I ran PBEsol calculations in VASP for 9 point defects in crystals that contain phosphorus. The table gives their maximum gap near the Fermi level and substitution energy.

\begin{tabular}{lrrrr}
\hline
crystal & crystal structure & defect & max. gap near the Fermi level (eV) & substitution energy (eV) \\
\hline
Zn3P2 & Ia-3 & S-doped, cell of 40 atoms & 0.3 & -0.322 \\
CdSiP2 & I-42d & Pt-doped, cell of 40 atoms & 0.4 & 0.206 \\
GaAlP2 & R3m & In-doped, cell of 28 atoms & 0.6 & 0.519 \\
Zn2SiGeP4 & I-4 & Sn-doped, cell of 32 atoms & 1.1 & 0.746 \\
AlGaInP3 & P3m1 & Cd-doped, +1\% biaxial strain in the (0001) plane, cell of 24 atoms & 0.8 & 0.929 \\
AlInP2 & I-42d & Ge-doped, cell of 32 atoms & 0.9 & 1.077 \\
BeGeP2 & I-42d & Li-doped, cell of 32 atoms & 0.7 & 1.162 \\
Ga6AsP5 & P3m1 & Ge-doped, cell of 36 atoms & 0.9 & 1.496 \\
NaPN2 & I-42d & Ge-doped, cell of 32 atoms & 4.6 & 3.500 \\
\hline
\end{tabular}

Crystals with a higher substitution energy mostly have a larger maximum gap near the Fermi level as well. It is a tendency, not a strict rule. Compare Li-doped BeGeP2 with Sn-doped Zn2SiGeP4. Li-doped BeGeP2 has the higher substitution energy of the two, 1.162 eV against 0.746 eV. Its maximum gap near the Fermi level is still smaller, 0.7 eV against 1.1 eV.